The table lists the volume per atom, band gap and density of 7 crystals that contain gallium. The values were calculated with r2SCAN+D3(BJ) in GPAW 26.7.0. The mean atomic mass is not a calculated result. It follows from the chemical formula.

```
crystal              volume per atom (Å³)  band gap (eV)  mean atomic mass (u)  density (g/cm³)
GaBiTeSe2 (P3m1)                    26.95           0.00                112.85            6.953
Ga3Sb2P (P3m1)                      25.50           0.00                 80.61            5.249
Ga3InN4 (P3m1)                      12.48           1.08                 47.50            6.320
Ga3AlAs4 (P-43m)                    22.60           1.41                 66.98            4.921
Ga3As2P (P3m1)                      21.79           1.39                 65.00            4.953
Ga3As2P (I-4m2)                     21.79           1.47                 65.00            4.954
Ga5In3Te3Se5 (P3m1)                 28.39           0.25                 91.92            5.377
```

Averaged over the 3 crystals that contain arsenic, the band gap is 1.42 eV. Averaged over the others, it is 0.33 eV. The density and the band gap tend to move in opposite directions. A higher density usually goes with a smaller band gap. Ga3InN4 and Ga3Sb2P are an exception. Ga3InN4 has the higher density (6.320 g/cm³ against 5.249 g/cm³). Yet its band gap is larger, at 1.08 eV against 0.00 eV.